Calculated maximum gap near the Fermi level, distance to the site's neighbours and change in volume per atom of point defects in crystals that contain tin

For 10 point defects in crystals that contain tin, the table gives the maximum gap near the Fermi level, distance to the site's neighbours and change in volume per atom as calculated with PBE in GPAW.

| crystal | crystal structure | defect | max. gap near the Fermi level (eV) | mean distance to neighbours (Å) | change in volume (%) |
|---|---|---|---|---|---|
| Si7SnC8 | Cm | 14.3% Bi | 0.818 | 2.27 | 9.174 |
| Si7GeSn2 | Cm | 7.14% B | 0.282 | 2.18 | -4.411 |
| Si5SnC6 | Cm | Bi-doped, cell of 48 atoms | 1.341 | 2.19 | 0.534 |
| HfSiSn2O8 | C2/m | Ge-doped, cell of 36 atoms | 2.181 | 1.95 | -1.989 |
| Si3SnC4 | P3m1 | P-doped, cell of 32 atoms | 0.519 | 2.29 | 3.420 |
| CdSnO3 | R32 | Al-doped, cell of 30 atoms | 0.585 | 1.98 | -2.693 |
| Cd4SiSnO8 | F-43m | 12.5% In | 0.235 | 2.26 | 0.566 |
| SiSnC2 | P3m1 | 8.33% Ga | 1.247 | 2.13 | 0.782 |
| HfGeSn2O8 | Cmm2 | Bi-doped, cell of 24 atoms | 0.920 | 2.22 | 3.302 |
| Rb2CaSnCl6 | R3 | Sr-doped, cell of 30 atoms | 1.992 | 2.93 | 1.053 |

The change in volume per atom mostly increases along with the distance to the site's neighbours: a larger distance to the site's neighbours usually comes with a larger change in volume per atom. Si7GeSn2 with 7.14% B departs from this trend: its distance to the site's neighbours is larger than that of Ge-doped HfSiSn2O8 (2.18 Å against 1.95 Å), yet its change in volume per atom is smaller (-4.411 % against -1.989 %). The 4 crystals that contain carbon have a mean change in volume per atom of 3.478 %, and the others one of -0.695 %. The change in volume per atom separates Si7SnC8 with 14.3% Bi (9.174 %) clearly from Cd4SiSnO8 with 12.5% In (0.566 %), even though their values of distance to the site's neighbours are nearly equal at 2.27 Å and 2.26 Å.